**Maximum atomic spin moments of crystals that contain cobalt**

Below are calculated maximum atomic spin moments for 9 crystals that contain cobalt. Method: WC, program: FLEUR MaX-R8.1. These runs start from structures that PBEsol had already relaxed. No calculation is behind the mean atomic mass. It is read off the formula.

| crystal | max. spin moment of an atom (μB) | mean atomic mass (u) |
|---|---|---|
| VCo3N (Pm-3m) | 1.23 | 48.3 |
| Zn2Fe3Co3C2 (P4mm) | 1.36 | 49.9 |
| CrCoGe (P6_3/mmc) | 1.52 | 61.2 |
| Fe7CoNi5Pt (P4mm) | 2.63 | 67.0 |
| Co2Pd (Immm) | 1.78 | 74.8 |
| Co2NiPt (P4mm) | 1.88 | 92.9 |
| Fe3CoPt2 (P3m1) | 2.78 | 102.8 |
| CoNi2Pt3 (P2/m) | 1.92 | 126.9 |
| CoNiPt4 (P4/mmm) | 1.98 | 149.7 |

Crystals with a higher mean atomic mass mostly have a larger maximum atomic spin moment as well, though not in every case. This does not hold for Co2NiPt and Fe7CoNi5Pt, though: the mean atomic mass of Co2NiPt is higher (92.9 u compared with 67.0 u), yet its maximum atomic spin moment is smaller than that of Fe7CoNi5Pt (1.88 μB compared with 2.63 μB). Of all the crystals here, VCo3N has the smallest maximum atomic spin moment, 1.23 μB, and Fe3CoPt2 the largest, 2.78 μB. Averaged over the 5 crystals that contain platinum, the maximum atomic spin moment is 2.24 μB. For the rest it is 1.47 μB.